A table of formation energy and band gap for crystals of space group Pmc2_1

The table below lists the formation energy and band gap of 11 crystals of space group Pmc2_1. All values were calculated with PBEsol in ABINIT 10.8.3.

\begin{tabular}{lrr}
\hline
crystal & formation energy (eV/atom) & band gap (eV) \\
\hline
ZrTiO4 & -3.19 & 2.813 \\
Cs2HgTeS & -0.80 & 1.689 \\
AlGaAsP & -0.42 & 1.275 \\
TiWO5 & -2.41 & 1.012 \\
GaAlAs2 & -0.36 & 0.964 \\
HfWO5 & -2.53 & 0.747 \\
AlGaPN & -0.60 & 0.688 \\
AlBP2 & -0.30 & 0.252 \\
Ga2AsN & -0.25 & 0.000 \\
In2AsN & 0.02 & 0.000 \\
GaInAsN & -0.05 & 0.000 \\
\hline
\end{tabular}

When we compare band gap and formation energy, we find that they tend to move in opposite directions: a larger band gap mostly goes with a lower formation energy. The trend does not hold for AlGaAsP and HfWO5. Although the band gap of AlGaAsP is larger (1.275 eV compared with 0.747 eV), its formation energy of -0.42 eV/atom is higher than the -2.53 eV/atom of HfWO5. Among these crystals, the formation energy is highest for In2AsN and lowest for ZrTiO4, with values of 0.02 eV/atom and -3.19 eV/atom respectively. The 3 crystals that contain oxygen have a mean formation energy of -2.71 eV/atom, while the others have a mean of -0.34 eV/atom. With PBEsol, calculated band gaps tend to be smaller than measured values.